## Calculated defect formation energy, maximum atomic spin moment and gap between filled and empty levels of point defects in crystals that contain oxygen

This entry covers 7 point defects in crystals that contain oxygen. Their defect formation energy, maximum atomic spin moment and gap between filled and empty levels were calculated with r2SCAN, using VASP 6.6.1.

| crystal | crystal structure | defect | defect formation energy (eV) | max. spin moment of an atom (μB) | gap between filled and empty levels (eV) |
|---|---|---|---|---|---|
| Ba2SrTi3O9 | Amm2 | Ti vacancy (site 2 of 2), cell of 29 atoms | 15.6 | 0.62 | 0.0 |
| KClO3 | R3m | Cl vacancy, cell of 44 atoms | 1.6 | 0.37 | 1.8 |
| Li2SiO3 | Cmc2_1 | Li-on-Si antisite, cell of 48 atoms | 10.1 | 1.00 | 0.9 |
| MnAl2O4 | spinel | O vacancy, cell of 55 atoms | 6.5 | 4.45 | 2.6 |
| LaGaO3 | R-3c | La vacancy, cell of 29 atoms | 13.7 | 0.61 | 0.1 |
| Si3GeO8 | C2 | Cu interstitial, cell of 25 atoms | 3.2 | 0.33 | 0.7 |
| LaYAl2O6 | Imm2 | Al vacancy, cell of 39 atoms | 13.2 | 0.47 | 0.0 |

Where the defect formation energy is higher, the gap between filled and empty levels is mostly smaller. The Li-on-Si antisite in Li2SiO3 has a higher defect formation energy than the Cu interstitial in Si3GeO8, at 10.1 eV against 3.2 eV. Yet its gap between filled and empty levels is larger, at 0.9 eV against 0.7 eV.

Defect energies refer to neutral defects. The reference for added or removed atoms is the pure elements.